Computed Fermi velocity, volume per atom, density and formation energy for a set of crystals that contain nitrogen

Using VASP 6.6.1, we computed the Fermi velocity, volume per atom, density and formation energy of 6 crystals that contain nitrogen at the SCAN level. The results are listed in the table.

| crystal | mean Fermi velocity (×10⁵ m/s) | volume per atom (Å³) | density (g/cm³) | formation energy (eV/atom) |
|---|---|---|---|---|
| TiNbCN (R3m) | 6.44 | 10.40 | 6.66 | -1.25 |
| NbCrCN (R3m) | 5.75 | 10.04 | 7.07 | -0.71 |
| VMoN2 (Pmm2) | 3.90 | 9.29 | 7.82 | -0.91 |
| MoN (WC type) | 6.58 | 10.05 | 9.08 | -0.40 |
| TaMoN2 (Imm2) | 5.13 | 10.37 | 12.21 | -0.87 |
| TaRuN2 (P-6m2) | 2.65 | 10.47 | 12.29 | -0.12 |

The density ranges from 6.66 g/cm³ for TiNbCN to 12.29 g/cm³ for TaRuN2. In general, the formation energy increases with the density, so that a higher density mostly goes along with a higher formation energy.

For VMoN2 and NbCrCN the trend is reversed: VMoN2 has the higher density of the two (7.82 g/cm³ against 7.07 g/cm³), while its formation energy is lower (-0.91 eV/atom against -0.71 eV/atom). TaMoN2 and TaRuN2 have nearly the same density (12.21 g/cm³ and 12.29 g/cm³) but clearly different values of the formation energy (-0.87 eV/atom and -0.12 eV/atom).